I ran rSCAN calculations in VASP on 7 crystals of space group P3 to get their band gaps. The table gives the results. The crystal structures were relaxed beforehand with r2SCAN, not with the method used here. The mean atomic mass is determined by the formula and is not a computed result.

```
crystal	band gap (eV)	mean atomic mass (u)
Zr2HfW3N6	0.000	83.04
ZrHf2W3N6	0.000	90.31
HfSi2PbO8	2.312	47.49
Si2GeSnO8	3.597	31.29
HfTiSi2O8	4.676	34.21
HfSi2GeO8	5.198	36.27
HfSi2CO8	5.367	31.22
```

I see the mean atomic mass and the band gap moving in opposite directions in most cases: a crystal with a higher mean atomic mass usually has a smaller band gap. Compare HfSi2GeO8 with Si2GeSnO8: the first has the higher mean atomic mass (36.27 u against 31.29 u) and still the larger band gap (5.198 eV against 3.597 eV).